**Calculated work function and in-plane Young's modulus of single layers**

The table below collects the work function and in-plane Young's modulus of 9 single layers, all of which were calculated with LDA in CP2K.

```
crystal,work function (eV),in-plane Young's modulus (N/m)
C,4.6,355
MoTe2,4.7,89
MoTeSe,4.7,106
Si,4.9,74
TiTeSe,5.1,56
MoSe2,5.1,117
ZrTeSe,5.1,52
TlGeTe,5.3,62
GeSn2Te6,5.3,24
```

- Looking across the table, the work function is mostly smaller where the in-plane Young's modulus is higher, even if this does not hold for every pair of crystals.
- The comparison between MoSe2 and MoTe2 does not fit this picture. The in-plane Young's modulus of MoSe2 is 117 N/m, higher than the 89 N/m of MoTe2, but the work function of MoSe2 is larger, at 5.1 eV compared with 4.7 eV.
- The highest in-plane Young's modulus in the table is found for C, namely 355 N/m, and the lowest for GeSn2Te6, namely 24 N/m.
- Averaging the in-plane Young's modulus separately gives 65 N/m for the 6 crystals that contain tellurium and 182 N/m for the rest of the table.